Calculated distance to the site's neighbours and maximum gap near the Fermi level of point defects in crystals that contain zirconium

The distance to the site's neighbours and maximum gap near the Fermi level of 7 point defects in crystals that contain zirconium were calculated with r2SCAN. The program was GPAW. The results are in the table.

```
crystal    crystal structure           defect  mean distance to neighbours (Å)  max. gap near the Fermi level (eV)
ZrGeO4                I4_1/a           25% Si                           1.6707                               4.577
Ba2ZrSnO6             P4/mmm          16.7% N                           2.1132                               2.561
ZrO2                P4_2/nmc           25% Ag                           2.0227                               2.411
ZrPI                       –    25% Te, sheet                           2.9836                               1.444
ZrHfS4                     –  16.7% Ta, sheet                           2.4722                               1.349
ZrSn2S6                    –   16.7% P, sheet                           2.6547                               0.354
ZrHf3Se8               P-4m2         12.5% Cl                           2.7279                               0.238
```

ZrGeO4 with 25% Si has the largest maximum gap near the Fermi level in the table, 4.577 eV. The smallest maximum gap near the Fermi level belongs to ZrHf3Se8 with 12.5% Cl, with 0.238 eV. Crystals with a larger distance to the site's neighbours mostly have a smaller maximum gap near the Fermi level.

The trend has exceptions. One is ZrPI with 25% Te. Its distance to the site's neighbours is 2.9836 Å, above the 2.6547 Å of ZrSn2S6 with 16.7% P. But its maximum gap near the Fermi level, 1.444 eV, is larger than the 0.354 eV of ZrSn2S6 with 16.7% P. The mean maximum gap near the Fermi level is 3.183 eV for the 3 crystals that contain oxygen. For the others it is 0.846 eV.